## Calculated work function and density of states near the Fermi level of films with (11-20) faces

The work function and density of states near the Fermi level in this table rest on calculations with PBEsol in SIESTA 5.4.2 and cover 8 films with (11-20) faces. The geometries rest on a prior relaxation with PBE, a different method from the one used for the values.

| crystal | crystal structure | film | work function (eV) | DOS within 0.2 eV of the Fermi level (states/eV per atom) |
|---|---|---|---|---|
| MoB2(11-20) | R-3m | 9.1 Å | 4.8 | 0.4 |
| MoC(11-20) | WC type | 8.8 Å | 4.0 | 0.5 |
| NbP(11-20) | WC type | 11.6 Å | 3.9 | 0.5 |
| TaVN2(11-20) | P-6m2 | 5.7 Å | 3.9 | 0.7 |
| TaC(11-20) | WC type | 9.2 Å | 3.9 | 0.6 |
| Nb2AlC(11-20) | P6_3/mmc | 7.8 Å | 3.3 | 0.6 |
| Ti2C(11-20) | R-3m | 6.2 Å | 2.6 | 1.2 |
| LaY(11-20) | R3m | 3.7 Å | 1.9 | 2.5 |

A larger work function generally goes along with a lower density of states near the Fermi level in this table, although the trend is not strict. Against the trend, the density of states near the Fermi level of TaVN2(11-20) is higher than that of Nb2AlC(11-20), 0.7 states/eV per atom against 0.6 states/eV per atom, although its work function is larger, 3.9 eV against 3.3 eV. The table places MoB2(11-20) at the top in work function with 4.8 eV and LaY(11-20) at the bottom with 1.9 eV.